The values in this table come from PBE+D3 calculations in SIESTA and cover the band gap and effective electron mass of 7 crystals of two elements. All calculations use structures relaxed beforehand with PBEsol. Unlike the other columns, the mean atomic mass requires no calculation beyond the formula.

<table>
<tr><th>crystal</th><th>structure</th><th>mean atomic mass (u)</th><th>band gap (eV)</th><th>electron mass (mₑ)</th></tr>
<tr><td>GaAs</td><td>wurtzite</td><td>72.32</td><td>0.6</td><td>0.038</td></tr>
<tr><td>CdTe</td><td>zinc blende</td><td>120.00</td><td>0.8</td><td>0.069</td></tr>
<tr><td>Sn3N4</td><td>P31c</td><td>58.88</td><td>0.4</td><td>0.103</td></tr>
<tr><td>MgTe</td><td>zinc blende</td><td>75.95</td><td>2.6</td><td>0.176</td></tr>
<tr><td>AlAs</td><td>wurtzite</td><td>50.95</td><td>1.8</td><td>0.302</td></tr>
<tr><td>B6O</td><td>R-3m</td><td>11.55</td><td>2.0</td><td>0.343</td></tr>
<tr><td>Si3N4</td><td>P6_3/m</td><td>20.04</td><td>4.2</td><td>0.497</td></tr>
</table>

The largest effective electron mass belongs to Si3N4 (0.497 mₑ), the smallest to GaAs (0.038 mₑ). Ranking the crystals by mean atomic mass and by effective electron mass gives broadly opposite orders, with a higher mean atomic mass usually meaning a smaller effective electron mass. CdTe departs from this tendency: its mean atomic mass is higher than that of GaAs (120.00 u against 72.32 u), yet its effective electron mass is larger (0.069 mₑ against 0.038 mₑ).